### How crystals of space group Fmm2 that contain fluorine differ in density, formation energy and lattice parameter c

For 6 crystals of space group Fmm2 that contain fluorine, the density, formation energy and lattice parameter c shown below come from calculations with PBE, run in Quantum ESPRESSO. Unlike the other columns, the mean atomic mass needs no calculation, since the formula alone fixes it.

```json
[
  {"crystal": "Sr2Ru2N3F3", "density (g/cm³)": 4.18, "formation energy (eV/atom)": -1.30, "c (Å)": 7.295, "mean atomic mass (u)": 47.64},
  {"crystal": "Cd3BrCl3F2", "density (g/cm³)": 3.57, "formation energy (eV/atom)": -1.36, "c (Å)": 10.855, "mean atomic mass (u)": 62.39},
  {"crystal": "Ba2Ru2N3F3", "density (g/cm³)": 4.85, "formation energy (eV/atom)": -1.36, "c (Å)": 7.268, "mean atomic mass (u)": 57.58},
  {"crystal": "Cd3Br3ClF2", "density (g/cm³)": 3.93, "formation energy (eV/atom)": -1.30, "c (Å)": 11.524, "mean atomic mass (u)": 72.27},
  {"crystal": "Ru2Pb2N3F3", "density (g/cm³)": 6.52, "formation energy (eV/atom)": -0.54, "c (Å)": 7.294, "mean atomic mass (u)": 71.56},
  {"crystal": "Ba2Ir2N3F3", "density (g/cm³)": 6.31, "formation energy (eV/atom)": -1.29, "c (Å)": 7.323, "mean atomic mass (u)": 75.81}
]
```

- Cd3Br3ClF2 tops the list for lattice parameter c with 11.524 Å, while Ba2Ru2N3F3 comes last with 7.268 Å.
- By and large, the higher the density, the smaller the lattice parameter c.
- Cd3Br3ClF2 and Cd3BrCl3F2 go against this tendency. Cd3Br3ClF2 has the higher density (3.93 g/cm³ against 3.57 g/cm³), yet its lattice parameter c is larger than that of Cd3BrCl3F2: 11.524 Å compared with 10.855 Å.
- For lattice parameter c, the 3 crystals that contain ruthenium average 7.286 Å, against 9.901 Å for the others.

Whether all of these crystals can be made is a question such calculations do not answer, and a few exist only on paper.